# Calculated values of volume per atom and formation energy for crystals that contain phosphorus

The table below gives the volume per atom and formation energy for 9 crystals that contain phosphorus. All values were obtained from SevenNet-0 calculations carried out in SevenNet.

| crystal | structure | volume per atom (Å³) | formation energy (eV/atom) |
|---|---|---|---|
| SiGe5P8 | Pm | 23.18 | 0.10 |
| Al4GaAsP4 | R3m | 21.34 | -0.57 |
| Ga2SbP | P4/mmm | 20.53 | 0.05 |
| ZnGeP2 | I-42d | 20.51 | -0.22 |
| Bi4PClO4 | C2/m | 18.64 | -0.96 |
| LaRu2P2 | I4/mmm | 17.88 | -1.07 |
| Lu4PClO4 | C2/m | 16.55 | -3.03 |
| Ti2NbMn3P6 | P-31m | 14.71 | -0.81 |
| MoP | NiAs type | 14.68 | -0.67 |

A larger volume per atom is, for most of the crystals, accompanied by a higher formation energy. For LaRu2P2 and MoP the trend is reversed: LaRu2P2 has the larger volume per atom of the two (17.88 Å³ against 14.68 Å³), while its formation energy is lower (-1.07 eV/atom against -0.67 eV/atom). Values of the volume per atom span the interval between 14.68 Å³, found for MoP, and 23.18 Å³, found for SiGe5P8.